Below, the electron affinity and minimum direct gap are listed for 8 films with (11-20) faces. These values were obtained from calculations with PBE in ABINIT.

```
crystal            crystal structure   film  electron affinity (eV)  minimum direct gap (eV)
Bi(11-20)                       R-3m  6.9 Å                    4.26                     0.39
InBP2(11-20)                     R3m  7.4 Å                    4.38                     0.76
Ga2SbP(11-20)                   P3m1  6.2 Å                    4.60                     0.87
AlGaB2N4(11-20)                 P3m1  4.3 Å                    3.41                     1.56
Zn2Cd2HgS5(11-20)                R3m  6.1 Å                    4.28                     1.62
Al2Ga3P5(11-20)                  R3m  3.9 Å                    3.73                     2.16
Cs3HBr2(11-20)                 P-6m2  7.3 Å                    1.27                     2.23
AlBN2(11-20)                     R3m  5.7 Å                    2.69                     2.78
```

The electron affinity and the minimum direct gap broadly run in opposite directions: the crystals with a larger electron affinity mostly have a smaller minimum direct gap. This does not hold for Ga2SbP(11-20) and Bi(11-20). The electron affinity of Ga2SbP(11-20) is larger (4.60 eV against 4.26 eV), but its minimum direct gap is larger, at 0.87 eV against 0.39 eV. Averaged over the 3 crystals that contain aluminium, the minimum direct gap comes to 2.17 eV. The other crystals give a mean of 1.17 eV. Of all crystals listed, AlBN2(11-20) has the largest minimum direct gap, at 2.78 eV, and Bi(11-20) the smallest, at 0.39 eV.